### The change in volume per atom and distance to the site's neighbours of point defects in crystals that contain carbon from calculation

Below are the change in volume per atom and distance to the site's neighbours of 8 point defects in crystals that contain carbon, obtained from GFN1-xTB calculations in tblite 0.8.0.

| crystal | crystal structure | defect | change in volume (%) | mean distance to neighbours (Å) |
|---|---|---|---|---|
| V2CN | P4/mmm | 12.5% B | 0.2 | 2.079 |
| Ti2CN | P-3m1 | 5.56% Hf | 0.8 | 2.215 |
| Si6GeC5 | Cm | 8.33% Ga | 0.9 | 2.096 |
| Si7SnC8 | Cm | B-doped, cell of 32 atoms | 1.3 | 2.021 |
| Si3Ge2C | Imm2 | 6.67% Ga, +1.6% biaxial strain in the (001) plane | 1.3 | 2.464 |
| Ti4WC5 | R-3m | 5% S | 2.3 | 2.274 |
| Ti3VC2N2 | R3m | 12.5% S | 2.3 | 2.236 |
| Ti7C3N4 | R3m | 25% S | 9.0 | 2.519 |

The change in volume per atom ranges from 0.2 % for V2CN with 12.5% B to 9.0 % for Ti7C3N4 with 25% S. Ordered by distance to the site's neighbours, the crystals fall roughly into the same order of change in volume per atom. Ti2CN with 5.56% Hf is an exception: its distance to the site's neighbours is larger than that of B-doped Si7SnC8 (2.215 Å against 2.021 Å), yet its change in volume per atom is smaller (0.8 % against 1.3 %). A mean change in volume per atom of 3.6 % is found for the 4 crystals that contain titanium, compared with 0.9 % for all others.